**Computed band gaps for crystals that contain rubidium**

Calculated band gaps for 13 crystals that contain rubidium follow. Method: LDA, program: Quantum ESPRESSO. Geometry came from a prior PBE relaxation. The mass column is derived from the formula alone.

| crystal | band gap (eV) | mean atomic mass (u) |
|---|---|---|
| Rb2PtC2 (P-3m1) | 0.991 | 78.0 |
| RbBrO3 (R3m) | 3.933 | 42.7 |
| Rb3NbO8 (I-42m) | 2.720 | 39.8 |
| RbNa3F4 (Cmmm) | 5.042 | 28.8 |
| Rb2PdC2 (P-3m1) | 1.467 | 60.3 |
| CsRbSnBr2Cl4 (I-4m2) | 1.795 | 71.0 |
| Rb2TaNbO6 (P4/mmm) | 1.435 | 54.1 |
| RbNa3F4 (Imma) | 4.464 | 28.8 |
| RbVF3 (P6_3/mmc) | 0.000 | 38.7 |
| RbVCl3 (P6_3/mmc) | 0.000 | 48.6 |
| RbAlSiO4 (P6_3) | 4.278 | 29.2 |
| Rb6ScAlO6 (Cm) | 2.300 | 48.6 |
| RbNa3F4 (Pm-3m) | 4.377 | 28.8 |

- Mean band gap: 4.628 eV for the 3 crystals that contain sodium, 1.892 eV for the rest.
- Crystals with a higher mean atomic mass mostly have a smaller band gap.
- CsRbSnBr2Cl4 and RbVF3 break the pattern. Mean atomic mass: 71.0 u for CsRbSnBr2Cl4, 38.7 u for RbVF3. Band gap: 1.795 eV for CsRbSnBr2Cl4, 0.000 eV for RbVF3, so the band gap of CsRbSnBr2Cl4 is larger.